For 8 crystals of space group Pmn2_1, the table gives the band gaps as calculated with HISS in the unnamed code. All structures used here had previously been relaxed with r2SCAN. Only the mean atomic mass is taken directly from the formula.

| crystal | mean atomic mass (u) | band gap (eV) |
|---|---|---|
| ZnPbSe2 | 107.63 | 2.0 |
| VWO4 | 49.80 | 0.0 |
| ZnBeSe2 | 58.08 | 3.7 |
| SiCN2 | 17.03 | 3.5 |
| Ga2PN | 46.11 | 0.8 |
| ZnHgSe2 | 105.98 | 1.2 |
| B2PN | 16.65 | 1.6 |
| Al2PN | 24.74 | 1.5 |

The band gap does not follow the mean atomic mass in any clear way here.